# Crystals of space group I-42m, calculated density, band gap and mean nearest-neighbour distance

The 11 crystals of space group I-42m in the table come with their density, band gap and mean nearest-neighbour distance. These are r2SCAN results from VASP.

<table>
<tr><th>crystal</th><th>density (g/cm³)</th><th>band gap (eV)</th><th>mean nearest-neighbour distance (Å)</th></tr>
<tr><td>LaYAl2O6</td><td>5.98</td><td>4.180</td><td>1.998</td></tr>
<tr><td>InAgSn2O6</td><td>7.47</td><td>0.330</td><td>2.115</td></tr>
<tr><td>Cu2HgGeS4</td><td>5.51</td><td>0.319</td><td>2.304</td></tr>
<tr><td>NaCu2SbS4</td><td>3.84</td><td>0.572</td><td>2.379</td></tr>
<tr><td>GaCd2AgS4</td><td>4.69</td><td>1.427</td><td>2.387</td></tr>
<tr><td>Zn2InCuSe4</td><td>5.48</td><td>0.709</td><td>2.452</td></tr>
<tr><td>CdCu2SnSe4</td><td>5.69</td><td>0.000</td><td>2.473</td></tr>
<tr><td>MgAu2GeSe4</td><td>6.57</td><td>0.000</td><td>2.479</td></tr>
<tr><td>ZnIn2Te4</td><td>5.54</td><td>1.073</td><td>2.712</td></tr>
<tr><td>AlGaBi2Sb4</td><td>5.78</td><td>0.000</td><td>2.781</td></tr>
<tr><td>K2AlInTe4</td><td>4.45</td><td>1.691</td><td>2.917</td></tr>
</table>

K2AlInTe4 has the largest mean nearest-neighbour distance here (2.917 Å). LaYAl2O6 has the smallest (1.998 Å). The density does not follow the mean nearest-neighbour distance in any obvious way.